For 15 point defects in crystals that contain titanium, the table lists change in volume per atom and distance to the site's neighbours. These are calculated values, obtained with MACE-MPA-0 in MACE 0.3.16.

```json
[
  {"crystal": "Hf2TiC3", "crystal structure": "Immm", "defect": "16.7% N", "change in volume (%)": -1.418, "mean distance to neighbours (Å)": 2.28},
  {"crystal": "BaTiO3", "crystal structure": "R3m", "defect": "16.7% N", "change in volume (%)": 4.351, "mean distance to neighbours (Å)": 1.78},
  {"crystal": "TiSnPb2O6", "crystal structure": "P4mm", "defect": "Ba-doped, cell of 40 atoms", "change in volume (%)": 0.404, "mean distance to neighbours (Å)": 2.80},
  {"crystal": "Ti2N", "crystal structure": "I4_1/amd", "defect": "25% V", "change in volume (%)": -4.404, "mean distance to neighbours (Å)": 2.03},
  {"crystal": "TiFe", "crystal structure": "CsCl type", "defect": "25% Co", "change in volume (%)": 0.499, "mean distance to neighbours (Å)": 2.56},
  {"crystal": "Ti2CN", "crystal structure": "R-3m", "defect": "7.14% Zr", "change in volume (%)": 2.417, "mean distance to neighbours (Å)": 2.22},
  {"crystal": "TiO2", "crystal structure": "P4_2/mnm", "defect": "25% Ta, −1% biaxial strain in the (001) plane", "change in volume (%)": 2.873, "mean distance to neighbours (Å)": 1.99},
  {"crystal": "TiAl3NiPt", "crystal structure": "Amm2", "defect": "25% Mg", "change in volume (%)": 0.524, "mean distance to neighbours (Å)": 2.77},
  {"crystal": "TiTaW2", "crystal structure": "Pmmm", "defect": "Hf-doped, cell of 32 atoms", "change in volume (%)": 0.648, "mean distance to neighbours (Å)": 2.82},
  {"crystal": "TiSi", "crystal structure": "Pnma", "defect": "6.25% Ge", "change in volume (%)": 0.583, "mean distance to neighbours (Å)": 2.61},
  {"crystal": "SrTiO3", "crystal structure": "I4/mcm", "defect": "Se-doped, cell of 40 atoms", "change in volume (%)": 5.812, "mean distance to neighbours (Å)": 2.36},
  {"crystal": "ZrTiPb2O6", "crystal structure": "Pmm2", "defect": "Ta-doped, cell of 40 atoms", "change in volume (%)": -3.386, "mean distance to neighbours (Å)": 1.98},
  {"crystal": "HfTi2CN2", "crystal structure": "P3m1", "defect": "12.5% V", "change in volume (%)": -0.802, "mean distance to neighbours (Å)": 2.16},
  {"crystal": "Ti3SnO8", "crystal structure": "Immm", "defect": "3.12% N", "change in volume (%)": 1.021, "mean distance to neighbours (Å)": 1.95},
  {"crystal": "Ti3Al11W2", "crystal structure": "P4mm", "defect": "9.09% Sn", "change in volume (%)": 2.702, "mean distance to neighbours (Å)": 2.89}
]
```

Ti3Al11W2 with 9.09% Sn has the largest distance to the site's neighbours in the table, at 2.89 Å, and BaTiO3 with 16.7% N the smallest, at 1.78 Å. The distance to the site's neighbours does not follow the change in volume per atom in any clear way in this set. If you take the 6 crystals that contain oxygen, their mean distance to the site's neighbours comes to 2.14 Å, against 2.48 Å for the remainder.